## Crystals that contain germanium: calculated minimum direct gap and effective hole mass

This table gives minimum direct gap and effective hole mass for 8 crystals that contain germanium. The values are not measured. They were calculated with PBE, using GPAW 26.7.0. All structures had first been relaxed with rev-vdW-DF2. The properties were then calculated with another method. Unlike the other columns, the mean atomic mass is fixed by the formula and needs no calculation.

| crystal | minimum direct gap (eV) | mean atomic mass (u) | hole mass (mₑ) |
|---|---|---|---|
| Ge3SnSe2S2 (Pm) | 1.01 | 69.8 | 0.4 |
| Ge2PBr (Pmn2_1) | 1.16 | 64.0 | 0.4 |
| Ge3SnS4 (Pm) | 1.19 | 58.1 | 0.4 |
| ZnGeO2 (Cmc2_1) | 2.05 | 42.5 | 0.7 |
| Ge2NCl (Pmn2_1) | 0.98 | 48.7 | 0.7 |
| MgGeO2 (Cmc2_1) | 2.38 | 32.2 | 1.0 |
| GeF2 (P2_12_12_1) | 4.38 | 36.9 | 2.4 |
| Ge3SnCl8 (P-6m2) | 2.28 | 51.7 | 2.5 |

When the crystals are compared by effective hole mass, those with a larger effective hole mass mostly also have a larger minimum direct gap. Ge2NCl and Ge3SnS4 do not follow this tendency. Ge2NCl has the larger effective hole mass (0.7 mₑ against 0.4 mₑ), but its minimum direct gap is smaller (0.98 eV against 1.19 eV).